### Calculated band gaps of crystals that contain oxygen

Using PBE as implemented in Quantum ESPRESSO, the band gaps of 13 crystals that contain oxygen were calculated. The results are shown below. All structures used here had first been relaxed with PBEsol. The mean atomic mass is included for comparison. It follows from the formula and was not calculated.

```
crystal,mean atomic mass (u),band gap (eV)
TiSn3O8 (Cmmm),44.33,1.892
Sr2ZrNbO6 (P4/m),45.54,0.000
Ba4ZrTi3O12 (Im-3m),48.81,2.076
Ga2O3 (R-3c),37.49,2.774
Na2TaNbO6 (P4/mmm),41.58,1.744
GaIn3O6 (R3),51.02,1.424
LiTaO3 (R3c),47.18,3.821
GeO2 (Pa-3),34.88,1.169
BaSeO3 (P2_1/m),52.86,3.851
ZnCoO2 (Cm),39.08,0.000
Ag3O4 (P2_1/c),55.37,0.000
PtPb4O6 (R-3c),101.81,0.367
NbMnO4 (Cmmm),35.31,0.000
```

The band gap does not follow the mean atomic mass in any clear way here.